This table gives formation energy and maximum atomic spin moment for 10 crystals of three elements. Calculations done in VASP at the PBE level.

```
crystal    structure  formation energy (eV/atom)  max. spin moment of an atom (μB)
Ta4Mn9Co3      P-6m2                       0.042                               2.1
Zr2Cr3Fe        Amm2                      −0.074                               1.1
ScMn3Ga7          C2                      −0.085                               2.7
VIrSn         P2_1/c                      −0.125                               1.6
K4CoSb2       C222_1                      −0.176                               2.0
La12Co6Pb       Im-3                      −0.190                               0.0
Ti4CrAs       P4/mcc                      −0.258                               0.0
K4NiAs2         Cmcm                      −0.292                               0.9
ScAl10Fe2       Cmcm                      −0.327                               0.0
Zr3Ni20B6      Fm-3m                      −0.434                               0.0
```

Where the formation energy is higher, the maximum atomic spin moment is mostly larger as well. Zr2Cr3Fe is an exception with respect to K4CoSb2. Its formation energy is higher (−0.074 eV/atom against −0.176 eV/atom), but its maximum atomic spin moment is smaller (1.1 μB against 2.0 μB). Same for La12Co6Pb and K4NiAs2. La12Co6Pb has the higher formation energy, −0.190 eV/atom against −0.292 eV/atom. Its maximum atomic spin moment of 0.0 μB is still smaller than the 0.9 μB of K4NiAs2.